Crystals of space group I4/mmm that contain arsenic compared by formation energy and lattice parameter a

Take 14 crystals of space group I4/mmm that contain arsenic. Their formation energy and lattice parameter a were worked out with PBE in SIESTA, and that is what the table shows.

| crystal | formation energy (eV/atom) | a (Å) |
|---|---|---|
| SrFe2As2 | -0.4661 | 3.991 |
| AgAs2 | 0.2587 | 4.037 |
| Li3AsO4 | -1.6064 | 4.079 |
| SrNi2As2 | -0.6584 | 4.169 |
| BaNi2As2 | -0.6572 | 4.170 |
| LaRu2As2 | -0.6849 | 4.236 |
| CaPd2As2 | -0.7221 | 4.377 |
| LaPd2As2 | -0.8858 | 4.378 |
| SrPd2As2 | -0.7952 | 4.467 |
| BaPd2As2 | -0.7943 | 4.556 |
| Sr4As2O | -1.7580 | 4.885 |
| CsRb4Ca2As3 | -0.6653 | 5.467 |
| YSc2InAs4 | -1.0090 | 5.669 |
| Sr2Ca2AsPBr2 | -1.6101 | 6.213 |

On the whole, the higher the formation energy, the smaller the lattice parameter a, as a rule rather than without fail. The tendency does not hold for every pair. CsRb4Ca2As3 has the higher formation energy (-0.6653 eV/atom against -1.6064 eV/atom for Li3AsO4), yet its lattice parameter a of 5.467 Å is larger than that of Li3AsO4, at 4.079 Å. The series CaPd2As2 4.377 Å, SrPd2As2 4.467 Å, BaPd2As2 4.556 Å swaps a single element for the next one down its group, and the lattice parameter a goes up each time. The formation energy of BaNi2As2 is -0.6572 eV/atom and that of CsRb4Ca2As3 is -0.6653 eV/atom, about the same. Their lattice parameters a, though, come out quite different: 4.170 Å and 5.467 Å.